### Table of densities of states near the Fermi level for crystals of space group Cmcm

The following table covers 11 crystals of space group Cmcm and gives their densities of states near the Fermi level as calculated with WC in FLEUR. These calculations use structures previously relaxed with r2SCAN. The mean atomic mass does not come from the calculations. It follows directly from the formula.

```
crystal  DOS within 0.2 eV of the Fermi level (states/eV per atom)  mean atomic mass (u)
PtB                                                           0.36                 102.9
Ni2W                                                          0.45                 100.4
NiB                                                           0.29                  34.8
NaHg                                                          0.37                 111.8
CrB                                                           0.67                  31.4
Rh2W                                                          0.83                 129.9
FeB                                                           0.74                  33.3
RhRu2                                                         0.84                 101.7
MoB                                                           0.46                  53.4
HfAl                                                          0.55                 102.7
Pt2W                                                          0.43                 191.3
```

At 0.84 states/eV per atom, the density of states near the Fermi level of RhRu2 is the highest in the set. NiB has the lowest, 0.29 states/eV per atom. The table shows no clear relation between the mean atomic mass and the density of states near the Fermi level. RhRu2 and HfAl have nearly the same mean atomic mass, 101.7 u and 102.7 u, but clearly different densities of states near the Fermi level, 0.84 states/eV per atom and 0.55 states/eV per atom.